# Results for crystals that contain tellurium: maximum zone-centre phonon frequency without LO shift, elastic constant C12 and density

The table below lists the maximum zone-centre phonon frequency without LO shift, elastic constant C12 and density of 7 crystals that contain tellurium, which I calculated with PET-OMAD-S in UPET 0.3.1.

| crystal | max. phonon at Γ, no LO shift (cm⁻¹) | C12 (GPa) | density (g/cm³) |
|---|---|---|---|
| PdPtTe2 (P-3m1) | 175.8 | 106 | 10.8 |
| RuTe2 (Pa-3) | 224.3 | 53 | 9.0 |
| Pb4TeSe2S (P3m1) | 204.2 | 43 | 6.6 |
| Zn6Te3Se2S (P3m1) | 304.0 | 41 | 5.4 |
| ZnSnTe2 (R-3m) | 140.9 | 37 | 6.9 |
| PbTe (zinc blende) | 105.2 | 35 | 6.0 |
| MgHg2Te3 (I-4m2) | 248.6 | 23 | 6.5 |

There was a general tendency for a higher density to go with a higher elastic constant C12. MgHg2Te3 and Zn6Te3Se2S did not fit this. The density of MgHg2Te3 was higher (6.5 g/cm³ against 5.4 g/cm³), but its elastic constant C12 was lower, 23 GPa against 41 GPa.